Minimum direct gaps for a set of crystals that contain scandium

Here are calculated values for 11 crystals that contain scandium, covering minimum direct gaps, obtained with MS2 using GPAW. The geometries used here come from an earlier relaxation with r2SCAN. The mean atomic mass given in the table is derived from the formula alone.

```
crystal              minimum direct gap (eV)  mean atomic mass (u)
CsRb2ScF6 (I4/m)                         6.8                    46
Na3ScCl4F2 (I4/mmm)                      5.0                    29
LuScTa2O8 (Cm)                           4.3                    59
LaLuSc2O6 (P-3m1)                        3.4                    50
Na3ScI4F2 (I4/mmm)                       3.2                    66
ScZnCuSe3 (Cm)                           1.3                    68
ScGa2InN4 (P4mm)                         1.3                    44
ScN (rock salt)                          1.3                    29
YSc2InN4 (Cmmm)                          1.1                    44
ScInN2 (P4/mmm)                          1.0                    47
Y2ScInN4 (P4mm)                          0.7                    49
```

In this table the mean atomic mass and the minimum direct gap show no clear relation to each other. Looking at the minimum direct gap, the extremes are CsRb2ScF6 at 6.8 eV and Y2ScInN4 at 0.7 eV. Splitting the table, the 3 crystals that contain fluorine come to a mean minimum direct gap of 5.0 eV, and the others to 1.8 eV.